## Calculated density of states near the Fermi level and outward shift of the neighbours of point defects in crystals that contain niobium

The table lists the density of states near the Fermi level and outward shift of the neighbours of 11 point defects in crystals that contain niobium, calculated with rev-vdW-DF2 in VASP.

```
crystal     crystal structure                                             defect  DOS within 0.4 eV of the Fermi level (states/eV per atom)  mean outward shift of neighbours (Å)
NbS2                 P6_3/mmc                       Nb vacancy, cell of 23 atoms                                                       0.63                                  0.03
NbSe2                P6_3/mmc                       Nb vacancy, cell of 23 atoms                                                       0.63                                  0.01
HfNbTe4                 P-6m2                Hf-on-Nb antisite, cell of 24 atoms                                                       0.60                                  0.06
NbWSe4                  P-6m2                 Nb-on-W antisite, cell of 24 atoms                                                       0.59                                  0.03
Nb2Mo2Se7S               P3m1  Mo-on-Se antisite (site 1 of 7), cell of 36 atoms                                                       0.53                                 −0.16
NbMoSe4                 P-6m2        Se vacancy (next to 3 Mo), cell of 23 atoms                                                       0.52                                 −0.03
Nb2WMoSe8                Pmm2         Nb vacancy (site 1 of 2), cell of 23 atoms                                                       0.49                                  0.04
NbWSe3S                  P3m1         Se vacancy (site 2 of 3), cell of 23 atoms                                                       0.47                                 −0.05
NbSnS4                   P3m1                       Sn vacancy, cell of 23 atoms                                                       0.36                                 −0.06
NbWSeS3                  P3m1                       Nb vacancy, cell of 23 atoms                                                       0.33                                  0.05
TaNbW2Se8                Pmm2         Se vacancy (site 1 of 4), cell of 23 atoms                                                       0.24                                  0.18
```

Of the crystals in the table, the Se vacancy in TaNbW2Se8 has the largest outward shift of the neighbours, 0.18 Å, and the Mo-on-Se antisite in Nb2Mo2Se7S the smallest outward shift of the neighbours, −0.16 Å. In this table, the density of states near the Fermi level and the outward shift of the neighbours are not related in any clear way. Taking the 5 crystals that contain sulfur as a group, their mean outward shift of the neighbours is −0.04 Å, against 0.05 Å for all others.